What you see in the table are the mean nearest-neighbour distance, density and formation energy of 14 crystals that contain tin, calculated with PBEsol using Quantum ESPRESSO.

| crystal | structure | mean nearest-neighbour distance (Å) | density (g/cm³) | formation energy (eV/atom) |
|---|---|---|---|---|
| Ba4HfTi2SnO12 | I4/mmm | 2.166 | 7.1 | −3.04 |
| HfTiSiSnO8 | I-4m2 | 1.815 | 6.1 | −2.63 |
| SrTiSnPbO6 | P4/mmm | 2.138 | 7.3 | −2.34 |
| Zr2TiSnPb4O12 | I4mm | 2.088 | 8.3 | −2.24 |
| HfSnPb2O6 | I4/m | 2.176 | 9.9 | −2.03 |
| MgCdGeSnO6 | R3 | 1.979 | 6.2 | −1.84 |
| CaSnSO2 | P4/mmm | 2.286 | 4.5 | −1.59 |
| CdCu2SnO4 | C2/m | 1.910 | 6.3 | −1.05 |
| SnPbSO2 | P4/mmm | 2.311 | 7.7 | −0.91 |
| Ni3Sn2Sb2 | C2/m | 2.575 | 8.8 | −0.24 |
| Sn2Bi2Te4Se | Cm | 2.979 | 7.0 | −0.22 |
| CdAg2Sn | Pm | 2.912 | 9.6 | −0.01 |
| Ge3Sn | P-4m2 | 2.524 | 5.5 | 0.04 |
| Si5Sn3 | P-43m | 2.468 | 4.1 | 0.14 |

Roughly speaking, the crystals that have the higher formation energy are also the ones with the larger mean nearest-neighbour distance, though there are exceptions. Not every pair fits. For CdCu2SnO4 the formation energy is −1.05 eV/atom and for Ba4HfTi2SnO12 it is −3.04 eV/atom, so CdCu2SnO4 is ahead there. Its mean nearest-neighbour distance, however, is smaller: 1.910 Å for CdCu2SnO4, 2.166 Å for Ba4HfTi2SnO12.

Of all the crystals here, Si5Sn3 has the highest formation energy, at 0.14 eV/atom, and Ba4HfTi2SnO12 has the lowest, at −3.04 eV/atom. The 9 crystals that contain oxygen have a mean formation energy of −1.96 eV/atom. For the rest, the mean is −0.06 eV/atom.